# The net spin moment per atom, lattice parameter b and lattice parameter a of crystals of space group P2/m that contain nickel from calculation

The table lists the calculated net spin moment per atom, lattice parameter b and lattice parameter a of 9 crystals of space group P2/m that contain nickel, obtained with LDA in VASP.

| crystal | net moment per atom (μB) | b (Å) | a (Å) |
|---|---|---|---|
| Mg4CdNiO6 | 0.17 | 3.0000 | 5.1947 |
| Fe3CoNi8 | 1.18 | 3.4343 | 4.8804 |
| Fe3NiAu4 | 1.05 | 2.7952 | 4.5804 |
| Fe3Ni2Au3 | 1.10 | 2.7276 | 4.4994 |
| FeNiPtIr | 0.90 | 2.6541 | 4.4243 |
| Fe3Ni3Au2 | 1.18 | 2.6822 | 4.3889 |
| FeCoNiPt | 1.28 | 2.6005 | 4.3160 |
| FeCo2Ni3 | 1.24 | 2.4087 | 4.2519 |
| Fe3Ni5 | 1.25 | 2.4270 | 4.2472 |

The lattice parameter a ranges from 4.2472 Å for Fe3Ni5 to 5.1947 Å for Mg4CdNiO6. A larger lattice parameter b mostly goes with a larger lattice parameter a. Compared with Mg4CdNiO6, Fe3CoNi8 has the larger lattice parameter b (3.4343 Å against 3.0000 Å), yet its lattice parameter a is smaller, at 4.8804 Å against 5.1947 Å.